## Calculated values of volume per atom and effective electron mass for crystals that contain nitrogen

The following table collects the calculated volume per atom and effective electron mass of 11 crystals that contain nitrogen. The calculations were carried out in VASP 6.6.1 at the PBE level.

| crystal | structure | volume per atom (Å³) | electron mass (mₑ) |
|---|---|---|---|
| Al5P4N | Imm2 | 18.35 | 0.45 |
| HfSiGeSn3N8 | Pm | 15.16 | 0.22 |
| Ge2SnN4 | P2_1/m | 14.12 | 0.17 |
| KH2N | P2_1/m | 13.96 | 0.45 |
| Sc2AlInN4 | P-4m2 | 13.91 | 0.30 |
| AlGaIn2N4 | Pm | 13.57 | 0.09 |
| ScAl2Ga4InN8 | I-4m2 | 12.32 | 0.19 |
| Sc4AlInN6 | Cm | 11.31 | 0.39 |
| Ga2B2PN3 | Cm | 10.38 | 0.32 |
| B4P3N | Pmm2 | 10.23 | 0.38 |
| Al2Ga5N7 | R-3m | 9.37 | 0.28 |

For the crystals in the table, the effective electron mass does not follow the volume per atom in any evident way. A similar volume per atom does not imply a similar effective electron mass. For Ge2SnN4 and KH2N the volume per atom is 14.12 Å³ and 13.96 Å³, while the effective electron mass is 0.17 mₑ and 0.45 mₑ. It is common for PBE to overestimate volumes slightly, which leads to densities that are slightly too low.